For 10 crystals of space group R3m that contain arsenic I calculated the lattice parameter a, formation energy, minimum optical phonon frequency and maximum zone-centre phonon frequency without LO shift with PET-MAD-S 1.6+D3(BJ), running the calculations in UPET. The results are in the table that follows.

| crystal | a (Å) | formation energy (eV/atom) | min. optical phonon at Γ (cm⁻¹) | max. phonon at Γ, no LO shift (cm⁻¹) |
|---|---|---|---|---|
| MoAsF | 3.05 | -0.99 | 184 | 468.30 |
| Al8As5P3 | 3.94 | -0.64 | 40 | 465.63 |
| Al3Ga4As7 | 3.99 | -0.51 | 36 | 389.35 |
| AlGa4As5 | 3.99 | -0.47 | 44 | 380.99 |
| ZnCdAsBr | 4.37 | -0.42 | 35 | 266.13 |
| Ga5SbAs4 | 4.05 | -0.38 | 41 | 276.51 |
| AlGaSbAs | 4.15 | -0.36 | 58 | 333.81 |
| BiAsTe2Se | 4.12 | -0.19 | 42 | 203.07 |
| Sn2AsP | 4.01 | -0.01 | 39 | 367.73 |
| SiPbAs2 | 3.89 | 0.03 | 47 | 441.19 |

As a tendency, the lattice parameter a falls as the maximum zone-centre phonon frequency without LO shift rises in this table. The tendency does not hold for Al8As5P3 and SiPbAs2. The maximum zone-centre phonon frequency without LO shift of Al8As5P3 is 465.63 cm⁻¹ and that of SiPbAs2 is 441.19 cm⁻¹, but the lattice parameter a of Al8As5P3, 3.94 Å, is larger than the 3.89 Å of SiPbAs2. The largest lattice parameter a in the table belongs to ZnCdAsBr, at 4.37 Å, and the smallest to MoAsF, at 3.05 Å. A similar maximum zone-centre phonon frequency without LO shift does not guarantee a similar lattice parameter a. MoAsF has 468.30 cm⁻¹ and Al8As5P3 has 465.63 cm⁻¹, but their lattice parameters a are 3.05 Å and 3.94 Å. Calculations of this kind do not show whether all of these crystals can be made, and some of them exist only on paper.